Computed elastic constant C44, maximum zone-centre phonon frequency without LO shift, minimum optical phonon frequency and longitudinal speed of sound across crystals of space group I4/mmm that contain phosphorus

Below are the elastic constant C44, maximum zone-centre phonon frequency without LO shift, minimum optical phonon frequency and longitudinal speed of sound of 6 crystals of space group I4/mmm that contain phosphorus. All values come from MACE-MPA-0 calculations run in MACE 0.3.16.

| crystal | C44 (GPa) | max. phonon at Γ, no LO shift (cm⁻¹) | min. optical phonon at Γ (cm⁻¹) | longitudinal speed of sound (km/s) |
|---|---|---|---|---|
| GaNi7P2 | 92.71 | 381 | 109 | 6.05 |
| LaY3P4 | 45.22 | 269 | 98 | 5.90 |
| BaBe2P2 | 31.98 | 565 | 108 | 5.51 |
| CsV2P2 | 39.56 | 348 | 88 | 4.29 |
| La2P | 30.58 | 222 | 26 | 4.15 |
| CsTi2P2 | 15.69 | 313 | 67 | 3.86 |

Among these crystals, GaNi7P2 has the highest elastic constant C44 (92.71 GPa) and CsTi2P2 the lowest (15.69 GPa). Where the longitudinal speed of sound is higher, the elastic constant C44 is usually higher too. Against this trend, BaBe2P2 has a higher longitudinal speed of sound than CsV2P2 (5.51 km/s and 4.29 km/s), but its elastic constant C44 of 31.98 GPa is lower than the 39.56 GPa of CsV2P2.